**Crystals of space group R3m that contain tellurium, band gap, density, mean nearest-neighbour distance and formation energy**

For 16 crystals of space group R3m that contain tellurium I computed the band gap, density, mean nearest-neighbour distance and formation energy using LDA as implemented in GPAW 26.7.0. The values are collected below.

```
crystal,band gap (eV),density (g/cm³),mean nearest-neighbour distance (Å),formation energy (eV/atom)
MgCdTe2,1.288,5.02,2.758,-0.599
Ga2TeSe,0.222,5.51,2.479,-0.404
Ga2GeTe,0.000,5.53,2.491,-0.128
GaInTeSe,0.311,5.77,2.600,-0.394
ScSbTeSe2,0.346,5.95,2.757,-0.815
MgHgTe2,0.319,6.09,2.763,-0.494
GeSnTe2,0.182,6.72,2.953,-0.177
SnTeSe,0.000,6.87,2.895,-0.098
MgPbTeSe,0.291,6.98,2.878,-0.714
MoTeS,0.348,7.08,2.490,-0.661
GePbTeSe,0.317,7.65,2.883,-0.285
MoTeSe,0.578,7.83,2.568,-0.503
CdPbTeSe,0.000,8.23,2.907,-0.379
TlBiTeSe,0.156,8.61,3.024,-0.321
WTeS,0.508,9.39,2.496,-0.522
PtPbTeSe,0.000,10.46,2.733,-0.256
```

I see the band gap and the formation energy moving in opposite directions in most cases: a crystal with a larger band gap usually has a lower formation energy. Compare MoTeSe with MgPbTeSe: the first has the larger band gap (0.578 eV against 0.291 eV) and still the higher formation energy (−0.503 eV/atom against −0.714 eV/atom). The 3 crystals that contain magnesium have a mean band gap of 0.633 eV, the others one of 0.228 eV.